For 7 crystals of space group Cmcm, the table gives minimum direct gap and volume per atom as calculated with PBEsol in Quantum ESPRESSO.

```
crystal  minimum direct gap (eV)  volume per atom (Å³)
InCl                        1.03                  27.4
Ag2S                        0.95                  19.3
TlCuO                       0.24                  17.7
NaAuO2                      1.59                  14.8
MgZr2O5                     4.45                  13.4
Li2TeO4                     2.09                  11.9
Mg3VN3                      0.52                  11.8
```

The volume per atom is largest for InCl and smallest for Mg3VN3, at 27.4 Å³ and 11.8 Å³. Across this table, volume per atom and minimum direct gap are not clearly related. For the 4 crystals that contain oxygen, the mean volume per atom is 14.4 Å³. For the rest it is 19.5 Å³.